**Computed values of elastic constant C11, Debye temperature, effective electron mass and Poisson's ratio for crystals of four elements**

The following table contains elastic constant C11, Debye temperature, effective electron mass and Poisson's ratio for 18 crystals of four elements. The values were calculated with Quantum ESPRESSO at the PBEsol level.

\begin{tabular}{lrrrrr}
\hline
crystal & structure & C11 (GPa) & elastic Debye temperature (K) & electron mass (mₑ) & Poisson's ratio \\
\hline
BaAlGeH & P3m1 & 129.7 & 346.2 & 0.26 & 0.19 \\
CsRbBr2O6 & R3m & 39.6 & 201.2 & 0.82 & 0.25 \\
BaLiTeF & P4/nmm & 77.7 & 241.8 & 0.48 & 0.26 \\
Ba2ZrPbO6 & Fm-3m & 264.3 & 440.5 & 0.37 & 0.26 \\
BaYSe2F & P4/mmm & 128.5 & 283.9 & 0.30 & 0.27 \\
MgGa2GeN4 & I-4 & 241.2 & 618.5 & 0.19 & 0.27 \\
CaLi2GeO4 & I-42m & 217.2 & 538.6 & 0.47 & 0.27 \\
Mg4SiSnO8 & F-43m & 242.6 & 662.4 & 0.33 & 0.28 \\
ZnAlPS & R3m & 143.9 & 433.2 & 0.20 & 0.29 \\
AlIn2AsP2 & I-4m2 & 122.7 & 313.2 & 0.08 & 0.29 \\
Zn2BeSeS2 & I-4m2 & 138.5 & 376.7 & 0.19 & 0.29 \\
Zn5TeSe2S2 & I-4m2 & 115.9 & 284.2 & 0.11 & 0.31 \\
Hf2SiGeO8 & I-4 & 436.8 & 551.3 & 1.21 & 0.31 \\
ZnAl4CdO8 & F-43m & 260.8 & 626.1 & 0.32 & 0.32 \\
Cu2HgSiS4 & I-42m & 113.8 & 298.2 & 0.12 & 0.34 \\
Zn2CdHgS4 & R3m & 98.5 & 243.0 & 0.09 & 0.35 \\
Cs2RbInF6 & Fm-3m & 71.7 & 186.7 & 0.50 & 0.35 \\
Y2AlInN4 & P3m1 & 188.7 & 370.9 & 0.17 & 0.37 \\
\hline
\end{tabular}

The elastic constant C11 is mostly higher where the Debye temperature is higher. This tendency is not followed by MgGa2GeN4 and Ba2ZrPbO6. Although MgGa2GeN4 has the higher Debye temperature (618.5 K against 440.5 K), its elastic constant C11 is lower (241.2 GPa against 264.3 GPa). Also inconsistent with the tendency are the values for Mg4SiSnO8 and Hf2SiGeO8. The elastic constant C11 of Mg4SiSnO8 is lower (242.6 GPa against 436.8 GPa), even though Mg4SiSnO8 has the higher Debye temperature (662.4 K against 551.3 K).